Computed mean nearest-neighbour distances for crystals of three elements

Calculations with PBEsol in Quantum ESPRESSO 7.5 have now been completed for 10 crystals of three elements, and the table presents the resulting mean nearest-neighbour distances. The mean atomic mass listed in the table is not a result of the calculations but follows directly from the chemical formula.

| crystal | structure | mean nearest-neighbour distance (Å) | mean atomic mass (u) |
|---|---|---|---|
| Mg3H3N | Pm-3m | 2.0960 | 12.85 |
| ZrWN2 | P-6m2 | 2.0996 | 75.77 |
| Mg3Zn2O5 | I4/mmm | 2.1101 | 28.37 |
| Sc6InN7 | R-3m | 2.2385 | 34.47 |
| LaZnNi4 | P-6m2 | 2.5016 | 73.18 |
| Cu6RhIr | P-6m2 | 2.5531 | 84.55 |
| La2Zn6Ge3 | P-62m | 2.6241 | 80.73 |
| Zr4In5Co2 | P2/m | 2.6847 | 96.08 |
| Sn4SeS3 | Cmmm | 2.8745 | 81.25 |
| Pb2TeSe | Pmma | 3.1576 | 155.24 |

Among all entries, the mean nearest-neighbour distance is largest for Pb2TeSe, with 3.1576 Å, and smallest for Mg3H3N, with 2.0960 Å. On the whole, mean atomic mass and mean nearest-neighbour distance move in the same direction across the table, although individual crystals depart from this. The comparison of ZrWN2 with Sc6InN7 runs against this tendency. Although the mean atomic mass of ZrWN2 is higher, at 75.77 u compared with 34.47 u, its mean nearest-neighbour distance of 2.0996 Å is smaller than the 2.2385 Å of Sc6InN7.